# Crystals that contain gallium: volume per atom, band gap and density

Calculations with r2SCAN in the unnamed code give the volume per atom, band gap and density of the 6 crystals that contain gallium shown in the table.

```
crystal           volume per atom (Å³)  band gap (eV)  density (g/cm³)
ScAlGa2N4 (P3m1)                 11.88          3.026             4.67
AlGa2N3 (R3)                     11.05          3.095             5.22
GaCdSbTe (R3m)                   31.84          0.262             5.63
Ga3AsN2 (Cmc2_1)                 14.37          1.773             6.01
Ba3GaO5 (I4/mcm)                 17.19          0.000             6.03
Ga3InN4 (P6_3mc)                 12.33          1.532             6.40
```

GaCdSbTe has the largest volume per atom in the table, at 31.84 Å³, and AlGa2N3 the smallest, at 11.05 Å³. A larger band gap tends to go with a smaller volume per atom. GaCdSbTe departs from this: its band gap is larger than that of Ba3GaO5 (0.262 eV against 0.000 eV), yet its volume per atom is larger (31.84 Å³ against 17.19 Å³).